Results for crystals of three elements: Drude plasma energy, formation energy and electron mean free path at 300 K

This section reports Drude plasma energy, formation energy and electron mean free path at 300 K of 11 crystals of three elements, computed with PBEsol in the unnamed code.

| crystal | structure | Drude plasma energy (eV) | formation energy (eV/atom) | electron mean free path at 300 K (nm) |
|---|---|---|---|---|
| TaCo2Cu | P4/mmm | 2.789 | −0.17 | 39.83 |
| ScHfAl | P4/nmm | 2.800 | −0.20 | 3.26 |
| Nb2CoSi2 | Immm | 3.565 | −0.77 | 4.87 |
| ZrTi3N2 | Amm2 | 3.656 | −1.41 | 5.29 |
| Zr2PC | P-3m1 | 3.704 | −1.02 | 2.13 |
| VMoC | I-4m2 | 3.716 | −0.26 | 2.89 |
| V2GeC | R3m | 4.302 | −0.56 | 6.08 |
| ZrTaN2 | P-6m2 | 4.503 | −1.57 | 6.85 |
| TaW2N3 | P-62m | 6.382 | −0.63 | 3.87 |
| TiTaMo2 | Heusler | 7.908 | −0.12 | 4.85 |
| TaNb2Mo3 | P4/mmm | 8.052 | −0.15 | 15.67 |

At the upper end of the formation energy range is TiTaMo2 with −0.12 eV/atom. At the lower end is ZrTaN2 with −1.57 eV/atom. Sorting the crystals by Drude plasma energy gives no systematic ordering of the formation energy.

Splitting the table by whether the crystals contain zirconium gives mean formation energies of −1.33 eV/atom for those 3 crystals and −0.36 eV/atom for the others. Zr2PC and VMoC have nearly the same Drude plasma energy (3.704 eV and 3.716 eV) but clearly different formation energies (−1.02 eV/atom and −0.26 eV/atom).